Listed here are 8 crystals that contain boron with their elastic constant C44, Poisson's ratio and elastic constant C11. These are calculated values, obtained with PET-MAD-S 1.6 in UPET, not measurements.

```
crystal,C44 (GPa),Poisson's ratio,C11 (GPa)
Zr3NbB8 (P6/mmm),225.55,0.127,437.3
W2SiB (P-6m2),211.40,0.257,366.4
MoB2 (P6_3/mmc),203.43,0.183,502.1
MoB2 (P6/mmm),144.28,0.233,463.4
Ga2InB2N5 (I-4m2),126.56,0.271,430.8
TaNbB2 (P-6m2),120.18,0.266,259.7
B4SbAs2P (R3m),101.33,0.170,294.7
In4B3P7 (R3m),36.74,0.294,122.3
```

The elastic constant C44 and the elastic constant C11 tend to go together here. Where the elastic constant C44 is higher, the elastic constant C11 is mostly higher as well. One exception is Zr3NbB8. Its elastic constant C44 is higher than that of MoB2 (P6_3/mmc) (225.55 GPa against 203.43 GPa), yet its elastic constant C11 is lower (437.3 GPa against 502.1 GPa). Of the crystals listed, Zr3NbB8 has the highest elastic constant C44, at 225.55 GPa, and In4B3P7 has the lowest elastic constant C44, at 36.74 GPa.